The table lists the work function and surface energy of 12 films with (001) faces, calculated with LDA in VASP.

```
crystal	crystal structure	film	work function (eV)	surface energy (J/m²)
ZnBi(001)	Pbca	12.3 Å	4.4	0.3
MnZnTe2(001)	Pnnm	8.3 Å	4.9	0.5
Al(001)	fcc	4.0 Å	4.5	1.1
Ag(001)	fcc	16.0 Å	4.7	1.3
RhSn(001)	P2_13	5.1 Å	4.7	1.3
PdAs2(001)	C2/c	8.0 Å	4.9	1.4
VO2(001)	rutile	6.8 Å	4.7	1.7
Cu(001)	fcc	5.4 Å	5.0	2.0
Co2SiGe(001)	P2_1	17.8 Å	4.8	2.4
Zr2Au(001)	I4/mmm	17.1 Å	4.2	2.5
RuSi(001)	P2_13	9.3 Å	4.9	2.5
ZrHf2C3(001)	Immm	14.6 Å	3.9	4.1
```

In these crystals, the work function and the surface energy do not appear to be related in any clear way. Cu(001) shows the largest work function in the table (5.0 eV), while ZrHf2C3(001) shows the smallest work function (3.9 eV).